The table lists the elastic constant C12, Young's modulus and elastic constant C44 of 9 crystals that contain aluminium, calculated with GFN1-xTB in tblite.

| crystal | C12 (GPa) | Young's modulus (GPa) | C44 (GPa) |
|---|---|---|---|
| Al6SbP5 (P3m1) | 70.21 | 56.9 | 17.9 |
| YAl2Ga5O12 (R3) | 128.93 | 76.0 | 16.3 |
| Al4SbAsP2 (P-42m) | 49.54 | 62.9 | 23.9 |
| AlIn4P5 (R3m) | 50.81 | 70.1 | 23.7 |
| AlGa7Sb2As6 (R3) | 33.04 | 76.7 | 30.6 |
| GaAlAs2 (P3m1) | 46.40 | 76.1 | 23.8 |
| AlB3P4 (P-43m) | 82.33 | 190.7 | 88.0 |
| AlGa5As6 (P3m1) | 28.17 | 66.9 | 26.0 |
| Al8As5P3 (R3m) | 47.39 | 81.8 | 26.9 |

Crystals with a higher Young's modulus mostly have a higher elastic constant C44. YAl2Ga5O12 and Al4SbAsP2 run against the tendency. YAl2Ga5O12 has the higher Young's modulus, 76.0 GPa against 62.9 GPa, yet the lower elastic constant C44, 16.3 GPa against 23.9 GPa. GaAlAs2 is also an exception: its Young's modulus is higher than that of AlGa5As6 (76.1 GPa against 66.9 GPa), yet its elastic constant C44, 23.8 GPa, is lower than the 26.0 GPa of AlGa5As6. The Young's modulus is highest for AlB3P4 and lowest for Al6SbP5, at 190.7 GPa and 56.9 GPa.